Band gap and transverse speed of sound of crystals that contain gallium

The table below lists the band gap and transverse speed of sound of 19 crystals that contain gallium, all calculated with PBE in VASP.

| crystal | structure | band gap (eV) | transverse speed of sound (km/s) |
|---|---|---|---|
| AlGaPN | P222_1 | 0.00 | 4.124 |
| Ru3GaC | Pm-3m | 0.00 | 3.552 |
| GaIn2Sb3 | I-4m2 | 0.00 | 1.975 |
| GaInAs2 | P-4m2 | 0.00 | 2.430 |
| GaInSbP | P3m1 | 0.00 | 2.267 |
| GaP | rock salt | 0.00 | 2.528 |
| Ba2GaSbO6 | P4/mmm | 0.00 | 3.613 |
| GaIn3N4 | Pm-3m | 0.00 | 3.512 |
| Ga3SbAs2 | P3m1 | 0.00 | 2.548 |
| Ga4Sb3As | P-43m | 0.00 | 2.428 |
| GaCd3C | Pm-3m | 0.00 | 1.317 |
| Al2Ga2SbAs2P | Cm | 0.16 | 3.007 |
| GaInCu2O4 | P-3m1 | 0.33 | 2.620 |
| Al3GaSb4 | P-43m | 0.40 | 2.572 |
| Ga6P5N | P31m | 0.57 | 3.584 |
| GaIn3P4 | P-43m | 0.62 | 2.790 |
| ZnGaInTe4 | I-4 | 0.88 | 1.723 |
| LiGaC | P6_3/mmc | 1.09 | 3.278 |
| MgGa2O4 | R3m | 2.33 | 3.939 |

The highest transverse speed of sound in the table belongs to AlGaPN (4.124 km/s), the lowest to GaCd3C (1.317 km/s). If one sorts the table by transverse speed of sound, the band gap shows no clear pattern along the list. Among the 3 crystals that contain nitrogen, the mean transverse speed of sound is 3.740 km/s. The remaining crystals have a mean of 2.662 km/s.